## Mean nearest-neighbour distance, density and band gap of crystals that contain oxygen

Here we list mean nearest-neighbour distance, density and band gap for 10 crystals that contain oxygen. The calculations used r2SCAN and were run in VASP. Unlike the other values, the mean atomic mass does not come from the calculations. It is fixed by the formula.

| crystal | structure | mean nearest-neighbour distance (Å) | density (g/cm³) | mean atomic mass (u) | band gap (eV) |
|---|---|---|---|---|---|
| Ba3SrZr2O8 | Amm2 | 2.2356 | 5.8 | 57.86 | 3.656 |
| HgO | I4/mmm | 2.4122 | 12.4 | 108.29 | 0.000 |
| Si3GeO8 | P3 | 1.6181 | 2.4 | 23.74 | 5.448 |
| W3MoO12 | P4mm | 1.8195 | 6.2 | 52.47 | 0.474 |
| LuVPb2O6 | P4/mmm | 2.1329 | 9.0 | 73.63 | 0.000 |
| Cs2O | Pnnm | 2.8439 | 4.7 | 93.94 | 1.339 |
| Sr2HfTiO6 | I4/m | 2.1088 | 6.5 | 49.76 | 3.115 |
| SrPbO2 | P4/mmm | 2.5846 | 7.8 | 81.70 | 0.541 |
| TaVO5 | Cmcm | 1.8101 | 4.7 | 44.56 | 1.348 |
| ZrNb2Pb3O9 | P4/mmm | 2.2034 | 8.4 | 69.51 | 0.000 |

Mean band gap: 0.180 eV for the 3 crystals that contain lead, 2.197 eV for the others. Crystals with a higher density mostly have a smaller band gap. There are exceptions. The trend does not hold for Sr2HfTiO6 and Cs2O. Density: 6.5 g/cm³ for Sr2HfTiO6, 4.7 g/cm³ for Cs2O. Band gap: 3.115 eV for Sr2HfTiO6, 1.339 eV for Cs2O. So Sr2HfTiO6 has the higher density, but its band gap is larger.